### Crystals with the fluorite structure: lattice parameter a, minimum optical phonon frequency and Fermi velocity

The table below lists the lattice parameter a, minimum optical phonon frequency and Fermi velocity of 9 crystals with the fluorite structure, all calculated at the r2SCAN level with the unnamed plane-wave code.

| crystal | a (Å) | min. optical phonon at Γ (cm⁻¹) | mean Fermi velocity (×10⁵ m/s) |
|---|---|---|---|
| NbH2 | 4.55 | 1058.4 | 5.7 |
| LaH2 | 5.67 | 807.3 | 5.3 |
| AcH2 | 5.92 | 784.5 | 6.0 |
| NiSi2 | 5.38 | 318.2 | 6.6 |
| PtSi2 | 5.77 | 255.4 | 7.1 |
| PdSi2 | 5.77 | 246.9 | 8.4 |
| SiGe2 | 6.14 | 136.3 | 12.7 |
| LiGa2 | 5.89 | 105.3 | 12.7 |
| PtPb2 | 6.76 | 91.7 | 9.2 |

No monotonic trend in Fermi velocity is seen in the series NiSi2 6.6 ×10⁵ m/s, PdSi2 8.4 ×10⁵ m/s, PtSi2 7.1 ×10⁵ m/s, although only one element changes, moving down its group. There is a general tendency for the Fermi velocity to be lower in those crystals whose minimum optical phonon frequency is higher.

Compare SiGe2 with PtPb2: the minimum optical phonon frequency is higher for SiGe2 (136.3 cm⁻¹, against 91.7 cm⁻¹), whereas the Fermi velocity is higher (12.7 ×10⁵ m/s, against 9.2 ×10⁵ m/s). Those crystals that contain hydrogen, 3 in number, average 5.7 ×10⁵ m/s in Fermi velocity, whereas the rest average 9.4 ×10⁵ m/s.